### Mean nearest-neighbour distance and shear modulus in crystals of space group P3m1 that contain carbon

The table lists mean nearest-neighbour distance and shear modulus for 6 crystals of space group P3m1 that contain carbon. All values were calculated with PBE in CP2K.

| crystal | mean nearest-neighbour distance (Å) | shear modulus (GPa) |
|---|---|---|
| NbCrCN | 2.104 | 203 |
| HfSiC2 | 1.985 | 65 |
| Ge3C | 2.165 | 55 |
| Si2Ge2PbC | 2.232 | 51 |
| Ge7C | 2.315 | 46 |
| GeSn2C | 2.381 | 34 |

Shear modulus and mean nearest-neighbour distance tend to move in opposite directions. Where the shear modulus is higher, the mean nearest-neighbour distance is mostly smaller. NbCrCN goes against this. Its shear modulus is higher than that of HfSiC2, 203 GPa against 65 GPa. Yet its mean nearest-neighbour distance is larger: 2.104 Å against 1.985 Å.